Distance to the site's neighbours, change in volume per atom and maximum atomic spin moment across a set of point defects in crystals that contain sulfur

The table below lists the distance to the site's neighbours, change in volume per atom and maximum atomic spin moment of 12 point defects in crystals that contain sulfur, all calculated with r2SCAN in the unnamed plane-wave code.

```
crystal,crystal structure,defect,mean distance to neighbours (Å),change in volume (%),max. spin moment of an atom (μB)
CoS,NiAs type,"Bi-doped, cell of 36 atoms",2.72,16.74,2.067
ZnCu2SiS4,Pmn2_1,"Sb-doped, cell of 32 atoms",2.52,3.42,0.161
ScIn3S6,R3,"As-doped, cell of 30 atoms",2.76,1.31,0.441
Mg2ZnSe2S,Cmc2_1,"Sb-doped, cell of 48 atoms",2.74,1.17,0.292
Mg2AlAgS4,I-42m,"Na-doped, cell of 40 atoms",2.65,1.07,0.065
Lu4S5O,C2,5% As,2.82,0.71,0.392
BaAl2Se2S2,Cccm,"P-doped, cell of 28 atoms",2.35,0.40,0.429
ZnS,zinc blende,3.7% Rh,2.38,0.25,1.730
In4SeS5,C2,"Cd-doped, cell of 40 atoms",2.70,0.17,0.137
PbSb2S3O3,Cm,"Ge-doped, cell of 27 atoms",1.85,-0.29,0.361
SnS2,Fd-3m,6.25% Fe,2.34,-1.47,2.123
Ge2Se3S,C2,16.7% As,2.44,-2.40,0.336
```

In this table the distance to the site's neighbours and the maximum atomic spin moment show no clear relation to each other. Although P-doped BaAl2Se2S2 and ZnS with 3.7% Rh agree closely in distance to the site's neighbours (2.35 Å and 2.38 Å), the maximum atomic spin moment of P-doped BaAl2Se2S2 is 0.429 μB and that of ZnS with 3.7% Rh is 1.730 μB.